## Crystals that contain cadmium: bulk modulus, volume per atom and shear modulus

Using PET-OMAD-S in UPET, the bulk modulus, volume per atom and shear modulus were calculated for 7 crystals that contain cadmium, and these values make up the table below.

| crystal | bulk modulus (GPa) | volume per atom (Å³) | shear modulus (GPa) |
|---|---|---|---|
| Ca2Mg3CdSb4 (Cm) | 41.0 | 27.7 | 25.28 |
| Ca3TlCd2 (P-3m1) | 35.2 | 27.1 | 21.39 |
| ZnBe2Cd4HgSe8 (Cm) | 55.3 | 24.3 | 19.47 |
| ZnCd3Se4 (P-43m) | 54.0 | 26.6 | 18.16 |
| BeCd3Se2S2 (P3m1) | 59.2 | 23.6 | 18.09 |
| BeCd3TeSe3 (P3m1) | 52.2 | 26.6 | 17.81 |
| HgCdSe2 (P-4m2) | 50.8 | 28.5 | 14.73 |

In most cases, the crystals with a larger volume per atom are the ones whose bulk modulus is lower, so the two properties tend to change in opposite directions. One exception can be seen when comparing HgCdSe2 with Ca3TlCd2. Although HgCdSe2 has the larger volume per atom (28.5 Å³ against 27.1 Å³), its bulk modulus of 50.8 GPa is higher than that of Ca3TlCd2, which is 35.2 GPa. The two ends of the range of volume per atom are HgCdSe2, with the largest volume per atom of 28.5 Å³, and BeCd3Se2S2, with the smallest volume per atom of 23.6 Å³.

Calculations like these do not establish whether all of the crystals can be made in practice, and some of them exist only on paper.